Density of states near the Fermi level and mean nearest-neighbour distance of films with (110) faces that contain bismuth

Here you find calculated density of states near the Fermi level and mean nearest-neighbour distance for 6 films with (110) faces that contain bismuth. The method is PBE, and the program is GPAW.

| crystal | crystal structure | film | DOS within 0.2 eV of the Fermi level (states/eV per atom) | mean nearest-neighbour distance (Å) |
|---|---|---|---|---|
| Al3Cu5Bi2(110) | – | 10 Å, Bi at the surface | 0.4 | 2.59 |
| YRuBi(110) | half-Heusler | 4.7 Å | 0.9 | 2.60 |
| Tl2BiAs(110) | – | 9 Å, Bi at the surface | 0.2 | 2.76 |
| LuPtBi(110) | half-Heusler | 7.1 Å | 0.3 | 2.83 |
| LaBi(110) | rock salt | 14.1 Å | 0.3 | 3.27 |
| NaBi(110) | P4/mmm | 7.3 Å | 0.9 | 3.41 |

In this table, density of states near the Fermi level and mean nearest-neighbour distance show no clear relation.